This table gives the degree of spin polarisation near the Fermi level, Fermi velocity and net spin moment per atom of 12 crystals of the NiAs type. The values are results of calculations with PBE in GPAW. The mean atomic mass in the table was not computed. It is fixed by the chemical formula.

| crystal | mean atomic mass (u) | degree of spin polarisation (%) | mean Fermi velocity (×10⁵ m/s) | net moment per atom (μB) |
|---|---|---|---|---|
| MnN | 34.47 | 14.2 | 2.38 | 1.0 |
| CoRh | 80.92 | 27.0 | 2.91 | 1.3 |
| FeAs | 65.38 | 36.1 | 3.05 | 0.5 |
| CoIr | 125.58 | 14.3 | 3.13 | 0.9 |
| MnP | 42.96 | 18.7 | 3.20 | 1.0 |
| FeGe | 64.24 | 21.2 | 3.30 | 0.8 |
| CrSe | 65.48 | 36.4 | 3.44 | 1.9 |
| CoCu | 61.24 | 63.4 | 3.51 | 0.8 |
| FeSi | 41.97 | 15.5 | 3.70 | 0.4 |
| FeN | 34.93 | 37.1 | 3.77 | 0.8 |
| CrAs | 63.46 | 26.4 | 4.21 | 1.2 |
| MnBi | 131.96 | 5.8 | 5.44 | 1.7 |

The degree of spin polarisation near the Fermi level spans a range from 5.8 % for MnBi to 63.4 % for CoCu. Knowing the degree of spin polarisation near the Fermi level of a crystal in this table does not tell us much about its net spin moment per atom.